# Crystals that contain tin: formation energy, minimum direct gap, density and volume per atom

For 20 crystals that contain tin, the formation energy, minimum direct gap, density and volume per atom were calculated with rev-vdW-DF2, using VASP 6.6.1. The results are gathered in the table below.

```
crystal             formation energy (eV/atom)  minimum direct gap (eV)  density (g/cm³)  volume per atom (Å³)
SnBiSbTe4 (P2_1/m)                     -0.2144                     0.21             6.81                33.429
Sn2BiSb3Te8 (Pm)                       -0.1961                     0.15             6.58                33.050
SnTe (Cmc2_1)                          -0.2793                     0.67             6.38                32.045
SnSb2Te2Se2 (R3m)                      -0.2449                     0.27             6.19                29.731
GeSnBi4Se8 (C2/m)                      -0.3767                     0.23             7.06                27.862
MgSnSe2 (P4mm)                         -0.5980                     0.47             4.57                27.321
Ge4SnTe4S (R3m)                        -0.1896                     0.61             5.84                27.073
Sn4Se7S (P3m1)                         -0.3571                     0.72             5.67                25.846
MgSn2S3 (P4/nmm)                       -0.6995                     0.74             3.85                25.748
Ge3SnSe4 (P2_1/m)                      -0.2916                     0.64             5.50                24.604
Ge5Sn3Se4S4 (Pm)                       -0.3909                     0.92             5.11                23.640
Hf4TiSnS12 (P-1)                       -1.4457                     0.31             5.37                21.743
BaSnO2 (Pma2)                          -2.1305                     1.75             6.06                19.745
CdSn5O6 (P4mm)                         -1.3193                     1.06             6.14                18.070
MgSn3O4 (P4mm)                         -1.6903                     1.82             5.15                17.925
MgSn5O6 (P4mm)                         -1.6095                     1.52             5.51                17.923
MgSn3O4 (Amm2)                         -1.6990                     2.08             5.17                17.826
Sn3SO6 (Cmcm)                          -1.4570                     2.56             4.73                17.015
Ge3Sn5O8 (Cm)                          -1.2636                     1.63             5.78                16.867
Ge3SnO6 (R3)                           -1.5589                     3.18             4.90                14.665
```

If we compare the minimum direct gap with the volume per atom, we see a general tendency for a larger minimum direct gap to come with a smaller volume per atom. SnTe and Hf4TiSnS12 are one example that goes against this tendency. SnTe has the larger minimum direct gap (0.67 eV against 0.31 eV), but its volume per atom is larger: 32.045 Å³ against 21.743 Å³. The volume per atom ranges from 14.665 Å³ for Ge3SnO6 to 33.429 Å³ for SnBiSbTe4.